### Substitution energy and distance to the site's neighbours for a set of cobalt-doped crystals

Below are the substitution energy and distance to the site's neighbours of 6 cobalt-doped crystals. All values were calculated with rev-vdW-DF2, using VASP.

| crystal | crystal structure | defect | substitution energy (eV) | mean distance to neighbours (Å) |
|---|---|---|---|---|
| MnPS3 | C2/m | Co-doped, cell of 30 atoms | 1.039 | 2.479 |
| NbFeSe4 | P-6m2 | Co-doped, cell of 24 atoms | 0.208 | 2.401 |
| NiTe2 | C2/m | Co-doped, −0.75% biaxial strain in the (10-10) plane, cell of 24 atoms | 0.003 | 2.542 |
| NiTeSe | P3m1 | Co-doped, cell of 27 atoms | -0.024 | 2.457 |
| MnH2O2 | C2/m | Co-doped, cell of 30 atoms | 1.474 | 2.134 |
| CrAlCl2O2 | Pmm2 | Co-doped, cell of 24 atoms | 2.381 | 2.067 |

The distance to the site's neighbours tends to fall as the substitution energy rises. Compare Co-doped MnPS3 with Co-doped NbFeSe4: the substitution energy is 1.039 eV and 0.208 eV, so Co-doped MnPS3 has the higher substitution energy. The distance to the site's neighbours of Co-doped MnPS3 (2.479 Å) is nevertheless larger than that of Co-doped NbFeSe4 (2.401 Å). The substitution energy ranges from -0.024 eV for Co-doped NiTeSe to 2.381 eV for Co-doped CrAlCl2O2. All defects are taken as neutral. Their energies are given for exchange of atoms with the pure elements.